### Point defects in crystals that contain germanium: maximum atomic spin moment and maximum gap near the Fermi level

The following table gives maximum atomic spin moment and maximum gap near the Fermi level for each of 6 point defects in crystals that contain germanium, as calculated at the LDA level in SIESTA.

```
crystal    crystal structure                                               defect  max. spin moment of an atom (μB)  max. gap near the Fermi level (eV)
Si3GeO8                   C2           Si vacancy (site 2 of 2), cell of 23 atoms                              0.91                                2.68
Mg4GeSnO8               P3m1                           Ag-doped, cell of 28 atoms                              0.47                                0.70
SrLi2GeS4              I-42m    6.25% Cl, +0.8% biaxial strain in the (001) plane                              0.29                                1.29
SiGeN2O                 P2_1                                                25% B                              0.29                                3.71
Si5GeN8                  I-4  N vacancy (next to 1 Ge and 2 Si), cell of 27 atoms                              0.26                                1.34
Ge3N4                  Fd-3m                           Ga-doped, cell of 28 atoms                              0.10                                2.12
```

The largest maximum gap near the Fermi level in the table belongs to SiGeN2O with 25% B, at 3.71 eV, and the smallest to Ag-doped Mg4GeSnO8, at 0.70 eV. No clear connection between the maximum atomic spin moment and the maximum gap near the Fermi level can be seen in these data. The 3 crystals that contain silicon have a mean maximum gap near the Fermi level of 2.58 eV, the others one of 1.37 eV.